The volume per atom and density of 11 elemental crystals were obtained from r2SCAN+D3(BJ) calculations performed with VASP and are collected in the table.

\begin{tabular}{lrrr}
\hline
crystal & structure & volume per atom (Å³) & density (g/cm³) \\
\hline
K & fcc & 74.4 & 0.9 \\
Ba & fcc & 66.1 & 3.4 \\
Na & bcc & 36.1 & 1.1 \\
I & Fmmm & 39.7 & 5.3 \\
Lu & bcc & 29.0 & 10.0 \\
Ba & bcc & 63.0 & 3.6 \\
W & bcc & 15.8 & 19.3 \\
Re & P6\_3/mmc & 14.6 & 21.2 \\
W & fcc & 16.1 & 19.0 \\
Sn & bcc & 26.1 & 7.5 \\
Sn & diamond & 34.9 & 5.6 \\
\hline
\end{tabular}

The largest volume per atom in the table is found for K (74.4 Å³), and the smallest for Re (14.6 Å³). Crystals with a larger volume per atom tend to have a lower density. A departure from this tendency is seen for Ba (bcc) and Na. Although the volume per atom of Ba (bcc) (63.0 Å³) is larger than that of Na (36.1 Å³), its density is higher, at 3.6 g/cm³ against 1.1 g/cm³. That Ba (bcc) is denser than Na while occupying more volume per atom is accounted for by the mean atomic mass alone. It is 137 u for Ba (bcc) and 23 u for Na, and density is this mass divided by the volume per atom.